Point defects in crystals that contain zinc: calculated outward shift of the neighbours, defect formation energy and gap between filled and empty levels

The outward shift of the neighbours, defect formation energy and gap between filled and empty levels shown here for 10 point defects in crystals that contain zinc were not measured but calculated, with PBEsol as implemented in VASP.

| crystal | crystal structure | defect | mean outward shift of neighbours (Å) | defect formation energy (eV) | gap between filled and empty levels (eV) |
|---|---|---|---|---|---|
| ZnIn2Se4 | I-4 | Zn-on-In antisite (site 1 of 2), cell of 35 atoms | -0.1 | 0.871 | 0.0 |
| ZnHgSeS | R3m | Hg vacancy, cell of 27 atoms | -0.4 | 1.227 | 0.0 |
| Zn5HgTe6 | P3m1 | Te vacancy (site 4 of 6), cell of 35 atoms | -0.5 | 1.423 | 0.6 |
| ZnCd3Se2S2 | R3m | S vacancy (next to 3 Cd and 1 Zn), cell of 31 atoms | -0.3 | 3.047 | 1.0 |
| ZnCd2HgS4 | P3m1 | Zn vacancy, cell of 31 atoms | 0.0 | 3.662 | 0.0 |
| Zn5CdS6 | P3m1 | S vacancy (site 5 of 6), cell of 35 atoms | -0.2 | 3.700 | 1.6 |
| MgZn2O3 | Imm2 | O vacancy (site 1 of 3), +1% biaxial strain in the (100) plane, cell of 29 atoms | -0.2 | 3.904 | 2.2 |
| ZnSiO3 | C2/m | O vacancy (next to 3 Si and 1 Zn), cell of 29 atoms | -0.1 | 5.697 | 2.5 |
| Zn3AlInO6 | R3m | Zn vacancy (site 2 of 3), cell of 32 atoms | 0.3 | 5.779 | 0.0 |
| Mg2Zn3O5 | Imm2 | Zn vacancy (site 1 of 2), cell of 29 atoms | 0.2 | 6.083 | 0.0 |

A tendency was apparent for the outward shift of the neighbours to be larger in crystals whose defect formation energy was higher. A comparison of the S vacancy in ZnCd3Se2S2 and the Zn-on-In antisite in ZnIn2Se4 gave a contrary result: the S vacancy in ZnCd3Se2S2 had a higher defect formation energy (3.047 eV, against 0.871 eV for the Zn-on-In antisite in ZnIn2Se4), but its outward shift of the neighbours was smaller (-0.3 Å, against -0.1 Å).

Only neutral defects were considered, and the pure elements served as the reservoir for exchanged atoms.